Here are calculated volume per atom and density for 16 crystals of space group R-3m. The calculations were done with MACE-MPA-0 in MACE 0.3.16. The mean atomic mass needs no calculation and follows directly from each formula.

| crystal | volume per atom (Å³) | mean atomic mass (u) | density (g/cm³) |
|---|---|---|---|
| Hf2FePt3 | 16.7 | 166.34 | 16.55 |
| Ti2FePt3 | 15.8 | 122.80 | 12.90 |
| Mg2ZnPt3 | 16.9 | 116.54 | 11.47 |
| La2AgAu4Sn | 23.6 | 161.53 | 11.36 |
| TaNbC2 | 11.3 | 74.47 | 10.92 |
| ErNbO2 | 12.3 | 73.04 | 9.88 |
| Mn2GaCo4Ge | 11.8 | 61.00 | 8.57 |
| Zr2Hf2TiO10 | 10.8 | 49.82 | 7.66 |
| Nb4VC5 | 11.0 | 48.26 | 7.31 |
| NiAgO2 | 11.9 | 49.64 | 6.95 |
| Zr3VC2N2 | 11.6 | 47.08 | 6.73 |
| AlIn3Cd2O8 | 13.5 | 51.73 | 6.37 |
| NaBiTe2 | 33.6 | 121.79 | 6.02 |
| LaOF | 16.1 | 57.97 | 5.96 |
| Li3NbFe3O8 | 10.8 | 27.28 | 4.18 |
| K4ZnAs2 | 37.3 | 53.09 | 2.37 |

I see a general tendency for a larger volume per atom to go with a higher mean atomic mass. One exception is K4ZnAs2: its volume per atom is larger than that of Ti2FePt3 (37.3 Å³ against 15.8 Å³), yet its mean atomic mass is lower (53.09 u against 122.80 u). Ti2FePt3 and LaOF have nearly the same volume per atom (15.8 Å³ and 16.1 Å³), but clearly different mean atomic masses (122.80 u and 57.97 u).